The table lists the electron affinity, ionisation energy and minimum direct gap of 14 films with (100) faces, which I calculated with PW91 in SIESTA 5.4.2. Before these calculations, the structures were relaxed with PBEsol.

| crystal | crystal structure | film | electron affinity (eV) | ionisation energy (eV) | minimum direct gap (eV) |
|---|---|---|---|---|---|
| AlIn2N3(100) | Cmc2_1 | 5.1 Å | 4.24 | 4.68 | 0.444 |
| Al3Ga2Sb5(100) | C2 | 9.7 Å | 3.95 | 4.48 | 0.545 |
| In3SbAs2(100) | I-4m2 | 8.9 Å | 3.86 | 4.64 | 0.784 |
| GaIn4Sb5(100) | Imm2 | 9.1 Å | 3.68 | 4.47 | 0.793 |
| Sc3Ga2N5(100) | C2/m | 9.0 Å | 3.17 | 4.07 | 0.945 |
| YSc2InN4(100) | I-4m2 | 4.6 Å | 2.28 | 3.35 | 1.069 |
| MgGeN2(100) | Pna2_1 | 8.3 Å | 3.26 | 4.64 | 1.436 |
| HfSnO4(100) | Cmmm | 13.6 Å | 6.04 | 7.50 | 1.484 |
| Si3GeSn2(100) | I-4m2 | 4.1 Å, H-capped | 3.37 | 4.86 | 1.491 |
| Al2GaAs3(100) | Imm2 | 4.0 Å | 3.54 | 5.40 | 2.019 |
| MgZnO2(100) | Pmn2_1 | 4.9 Å | 3.17 | 5.59 | 2.458 |
| Li3PS4(100) | I-42m | 5.5 Å | 2.73 | 5.45 | 2.732 |
| Mg4CdS5(100) | I-4m2 | 6.0 Å | 3.02 | 5.77 | 2.846 |
| ZrO2(100) | P4_2/nmc | 10.8 Å | 2.30 | 5.71 | 3.413 |

As a tendency, I see a larger minimum direct gap in the crystals whose ionisation energy is higher. This does not hold for AlIn2N3(100) and YSc2InN4(100). With 4.68 eV against 3.35 eV, AlIn2N3(100) has the higher ionisation energy, yet its minimum direct gap is smaller: 0.444 eV against 1.069 eV.